### Crystals of space group P4/mmm: band gaps

This table reports calculated band gaps for 8 crystals of space group P4/mmm. The calculations were made with revPBE in SIESTA 5.4.2. I took the structures from an earlier relaxation with PBE. The mean atomic mass in the table is not a result of the calculations but follows from the chemical formula.

\begin{tabular}{lrr}
\hline
crystal & mean atomic mass (u) & band gap (eV) \\
\hline
AlFeNi2 & 50.1 & 0.000 \\
Ba3Ti2NbO9 & 49.6 & 0.000 \\
Ba3Ti2TaO9 & 55.5 & 0.000 \\
MnFe3Co2 & 56.7 & 0.000 \\
Ba2Sn3PbO9 & 65.5 & 0.467 \\
TiAl2PbO6 & 40.5 & 0.528 \\
Ca3BN3 & 24.7 & 0.761 \\
ZrTiPb2O6 & 64.9 & 1.700 \\
\hline
\end{tabular}

Ba2Sn3PbO9 and ZrTiPb2O6 have nearly the same mean atomic mass (65.5 u and 64.9 u), yet their band gaps differ clearly: 0.467 eV against 1.700 eV. The band gap does not follow the mean atomic mass in any evident way here. Of the crystals in the table, 3 contain lead. Their mean band gap is 0.898 eV, compared with 0.152 eV for the remaining ones. Measured band gaps are usually larger than those calculated with revPBE.